### Crystals with the wurtzite structure: minimum direct gap and effective electron mass

Calculated minimum direct gap and effective electron mass are tabulated for 6 crystals with the wurtzite structure. Calculations were done with LDA (VWN) in FLEUR MaX-R8.1. Prior to these calculations, all structures had been relaxed with PBEsol. Mean atomic masses are taken from the formulas, not from the calculations.

```
crystal  mean atomic mass (u)  minimum direct gap (eV)  electron mass (mₑ)
MgTe                       76                    2.269                 0.2
BeSe                       44                    3.985                 0.4
AlN                        20                    4.204                 0.3
BeO                        13                    7.573                 0.6
BeS                        21                    4.999                 0.4
GaN                        42                    1.945                 0.2
```

A larger effective electron mass mostly goes with a larger minimum direct gap here. The trend is not followed by BeSe and AlN. The effective electron mass of BeSe is larger (0.4 mₑ, against 0.3 mₑ for AlN), while the minimum direct gap of BeSe, at 3.985 eV, is smaller than the 4.204 eV of AlN. The 3 crystals that contain beryllium have a mean effective electron mass of 0.5 mₑ, the others a mean of 0.2 mₑ.